### Computed density, mean nearest-neighbour distance and transverse speed of sound of crystals that contain yttrium

What you see in the table are the density, mean nearest-neighbour distance and transverse speed of sound of 8 crystals that contain yttrium, calculated with PBEsol using VASP.

```
crystal                   density (g/cm³)  mean nearest-neighbour distance (Å)  transverse speed of sound (km/s)
LaY2N3 (P-3m1)                       6.41                                2.476                              4.01
YRh3C (Pm-3m)                        9.72                                2.232                              3.02
Y2SiGeO7 (Cm)                        4.38                                1.783                              3.44
Y3AlP4 (Pm-3m)                       4.12                                2.760                              3.58
Y4In3Cu (Im-3m)                      6.48                                3.167                              2.21
YCuO3 (cubic perovskite)             6.39                                2.022                              3.73
YInAu2 (Heusler)                    12.18                                2.980                              1.48
Y3Ag2Ir (P-3m1)                      8.68                                2.991                              2.04
```

- Of all the crystals here, LaY2N3 has the highest transverse speed of sound, at 4.01 km/s, and YInAu2 has the lowest, at 1.48 km/s.
- Roughly speaking, the crystals with the higher transverse speed of sound are the ones with the lower density, though there are exceptions.
- LaY2N3 and Y2SiGeO7 go against the trend. LaY2N3 has the higher transverse speed of sound of the two (4.01 km/s versus 3.44 km/s), but its density of 6.41 g/cm³ is higher than the 4.38 g/cm³ we get for Y2SiGeO7.